# Maximum atomic spin moment, density of states near the Fermi level and work function of films with (100) faces

The workflow computed maximum atomic spin moment, density of states near the Fermi level and work function for 10 films with (100) faces. It used LDA as the method and SIESTA 5.4.2 as the program. The results are collected in the following table. The calculations start from structures that had already been relaxed with PBE.

| crystal | crystal structure | film | max. spin moment of an atom (μB) | DOS within 0.2 eV of the Fermi level (states/eV per atom) | work function (eV) |
|---|---|---|---|---|---|
| Fe2Co5(100) | C2/m | 3.9 Å | 2.8 | 1.594 | 4.375 |
| MnCoAs2(100) | Pmn2_1 | 5.2 Å | 3.3 | 0.812 | 4.651 |
| Fe2As(100) | P4/nmm | 9.2 Å | 2.7 | 1.021 | 4.703 |
| VO2(100) | rutile | 9.2 Å | 1.3 | 0.463 | 6.026 |
| NaMnP(100) | P4/nmm | 7.5 Å | 2.8 | 0.658 | 3.141 |
| CrGeTe2(100) | Pnnm | 13.6 Å | 3.8 | 0.281 | 4.601 |
| FeCoNi(100) | I4mm | 6.2 Å | 3.0 | 1.122 | 4.383 |
| Mn2GaSi(100) | Pmn2_1 | 3.8 Å | 2.8 | 0.856 | 4.625 |
| Mn3P2Te(100) | – | 8 Å, Te at the surface | 2.9 | 0.785 | 4.633 |
| Fe2CoNi(100) | Imm2 | 7.4 Å | 3.0 | 0.981 | 4.226 |

For Fe2Co5(100), the density of states near the Fermi level is 1.594 states/eV per atom. No other crystal in the table reaches this value. At the other end, CrGeTe2(100) has the lowest density of states near the Fermi level, 0.281 states/eV per atom. In this table, the work function and the density of states near the Fermi level show no clear relation. Compare MnCoAs2(100) with CrGeTe2(100). Their work function values, 4.651 eV and 4.601 eV, are nearly the same. Their density of states near the Fermi level values, 0.812 states/eV per atom and 0.281 states/eV per atom, are clearly different. The mean density of states near the Fermi level is 1.179 states/eV per atom for the 4 crystals that contain iron and 0.643 states/eV per atom for all others.